### Lattice parameter a and Fermi velocity across crystals of space group P-3m1

For 8 crystals of space group P-3m1, I give the lattice parameter a and Fermi velocity below. These are calculated values, obtained with LDA as implemented in ABINIT.

\begin{tabular}{lrr}
\hline
crystal & a (Å) & mean Fermi velocity (×10⁵ m/s) \\
\hline
VMoC2 & 2.85 & 3.18 \\
HfMoC2 & 3.10 & 3.40 \\
TiTaN2 & 2.88 & 3.59 \\
HfTaN2 & 2.95 & 5.00 \\
ZrTaN2 & 2.98 & 5.08 \\
NiCuSb2 & 4.01 & 7.45 \\
CuPtSb2 & 4.16 & 7.70 \\
CuPdSb2 & 4.13 & 7.76 \\
\hline
\end{tabular}

For Fermi velocity, the range runs from 3.18 ×10⁵ m/s for VMoC2 up to 7.76 ×10⁵ m/s for CuPdSb2. I see a tendency for a higher Fermi velocity to go with a larger lattice parameter a. It is not without exceptions. HfTaN2 and HfMoC2 do not fit the tendency. With 5.00 ×10⁵ m/s against 3.40 ×10⁵ m/s, HfTaN2 has the higher Fermi velocity, while its lattice parameter a of 2.95 Å is smaller than the 3.10 Å of HfMoC2. The 3 crystals that contain copper have a mean Fermi velocity of 7.64 ×10⁵ m/s. The others average 4.05 ×10⁵ m/s.